### Point defects in crystals that contain silicon: change in volume per atom and distance to the site's neighbours

Collected here are 12 point defects in crystals that contain silicon together with their change in volume per atom and distance to the site's neighbours, as calculated in VASP 6.6.1 with SCAN.

\begin{tabular}{lrrrr}
\hline
crystal & crystal structure & defect & change in volume (\%) & mean distance to neighbours (Å) \\
\hline
Mg2Si & antifluorite & N-doped, cell of 24 atoms & -2.29 & 2.747 \\
PtSi & Pnma & 25\% Cu & -2.29 & 2.606 \\
ZrTiSi2 & Pm & 25\% Ta & -0.24 & 2.704 \\
Si5Sn & P3m1 & 20\% Ga & 2.49 & 2.436 \\
HfPtSi & Pnma & In-doped, cell of 24 atoms & 2.71 & 2.754 \\
Zr3HfSi4S4 & I4mm & 25\% As & 1.32 & 2.671 \\
Si7Ge & R-3m & Sb-doped, cell of 32 atoms & 2.41 & 2.701 \\
Si3GeSn4 & Pmm2 & 16.7\% As & 1.51 & 2.612 \\
Ni2PtIrSi4 & Pm & 25\% Pd, −1\% biaxial strain in the (100) plane & 1.64 & 2.612 \\
Si4Ge3Sn & P3m1 & 25\% Al & 3.40 & 2.467 \\
Si4Ge7Sn & P3m1 & Sb-doped, cell of 36 atoms & 2.33 & 2.658 \\
Si3Ge5Sn2 & R3m & Bi-doped, cell of 30 atoms & 3.27 & 2.764 \\
\hline
\end{tabular}

The distance to the site's neighbours ranges from 2.436 Å for Si5Sn with 20% Ga up to 2.764 Å for Bi-doped Si3Ge5Sn2. Sorting the crystals by distance to the site's neighbours leaves their change in volume per atom without any recognisable pattern. Averaged over the 5 crystals that contain tin, the distance to the site's neighbours comes to 2.587 Å. For the remaining crystals the mean is 2.685 Å.